Data brief: minimum direct gap and ionisation energy of films with (110) faces

Each row is one of 6 films with (110) faces. The columns give minimum direct gap and ionisation energy. Every value was calculated with HSEsol, using the unnamed code. All crystal structures come from an earlier relaxation with r2SCAN.

| crystal | crystal structure | film | minimum direct gap (eV) | ionisation energy (eV) |
|---|---|---|---|---|
| ThSiO4(110) | I4_1/amd | 5.0 Å | 5.309 | 7.90 |
| CdGeAs2(110) | I-42d | 12.6 Å | 1.297 | 5.41 |
| ThCl4(110) | I4_1/amd | 17.9 Å | 5.242 | 9.14 |
| LaNiBi(110) | half-Heusler | 9.4 Å | 0.760 | 3.50 |
| K2SiF6(110) | Fm-3m | 11.4 Å | 8.974 | 9.95 |
| InAgSe2(110) | I-42d | 13.1 Å | 1.615 | 6.22 |

At the top of the minimum direct gap range is K2SiF6(110), with 8.974 eV. At the bottom is LaNiBi(110), with 0.760 eV. The minimum direct gap and the ionisation energy tend to rise together. Crystals with a larger minimum direct gap mostly have a higher ionisation energy. The trend fails for ThSiO4(110) and ThCl4(110). By minimum direct gap, ThSiO4(110) is ahead: 5.309 eV against 5.242 eV. By ionisation energy, the result is lower for ThSiO4(110): 7.90 eV against 9.14 eV.